## Calculated surface energy, work function, mean nearest-neighbour distance and band gap for films with (11-20) faces

This entry collects the surface energy, work function, mean nearest-neighbour distance and band gap of 21 films with (11-20) faces. All values come from LDA calculations run in VASP.

| crystal | crystal structure | film | surface energy (J/m²) | work function (eV) | mean nearest-neighbour distance (Å) | band gap (eV) |
|---|---|---|---|---|---|---|
| ZrTiN2(11-20) | R-3m | 4.6 Å | 3.169 | 3.378 | 2.088 | 0.000 |
| TiMoN2(11-20) | P-3m1 | 9.9 Å | 2.963 | 3.772 | 2.059 | 0.000 |
| Li5InTl(11-20) | R3m | 6.8 Å | 0.811 | 3.892 | 2.657 | 0.000 |
| NbAlN2(11-20) | P-3m1 | 4.3 Å | 2.932 | 4.093 | 1.967 | 0.000 |
| Al5Ni2(11-20) | R-3m | 7.0 Å | 1.522 | 4.449 | 2.406 | 0.000 |
| SnPbSb2(11-20) | R3m | 6.2 Å | 0.423 | 4.481 | 2.950 | 0.000 |
| TaMoC2(11-20) | P-6m2 | 4.4 Å | 3.537 | 4.494 | 2.070 | 0.000 |
| ZrHfNi2Sn2(11-20) | R3m | 6.4 Å | 2.242 | 4.512 | 2.536 | 0.000 |
| NiSnSb2(11-20) | R3m | 8.3 Å | 0.217 | 4.673 | 2.535 | 0.000 |
| MgTiB4(11-20) | P6/mmm | 9.0 Å | 3.724 | 4.690 | 1.908 | 0.000 |
| CoAg(11-20) | WC type | 6.6 Å | 1.433 | 4.704 | 2.401 | 0.000 |
| ZnPd(11-20) | R-3m | 7.1 Å | 1.686 | 4.738 | 2.530 | 0.000 |
| MoP(11-20) | WC type | 8.0 Å | 2.867 | 4.761 | 2.391 | 0.000 |
| WN(11-20) | WC type | 7.1 Å | 2.320 | 4.801 | 2.112 | 0.000 |
| Al3CoAu(11-20) | P3m1 | 6.1 Å | 1.694 | 4.837 | 2.422 | 0.000 |
| AlIr(11-20) | R-3m | 5.6 Å | 2.447 | 4.845 | 2.509 | 0.000 |
| CoNiSi4(11-20) | R-3m | 3.7 Å | 1.832 | 4.922 | 2.263 | 0.000 |
| PdSb(11-20) | NiAs type | 8.1 Å | 1.027 | 4.976 | 2.640 | 0.000 |
| GaInSbAs(11-20) | R3m | 6.4 Å | 0.533 | 4.981 | 2.549 | 0.000 |
| NiPt(11-20) | R-3m | 6.7 Å | 2.554 | 5.168 | 2.483 | 0.000 |
| AgAuSeS(11-20) | R3m | 4.0 Å | 0.254 | 5.878 | 2.366 | 0.000 |

The surface energy ranges from 0.217 J/m² for NiSnSb2(11-20) to 3.724 J/m² for MgTiB4(11-20). The surface energy and the mean nearest-neighbour distance largely move against each other, and a smaller mean nearest-neighbour distance is found mostly among the crystals whose surface energy is higher. Among the crystals that break the pattern are ZrHfNi2Sn2(11-20) and AgAuSeS(11-20), where a higher surface energy for ZrHfNi2Sn2(11-20) (2.242 J/m² against 0.254 J/m²) goes with a larger mean nearest-neighbour distance (2.536 Å against 2.366 Å). Separating out the 4 crystals that contain antimony gives a mean surface energy of 0.550 J/m² for that group and 2.235 J/m² for the remainder.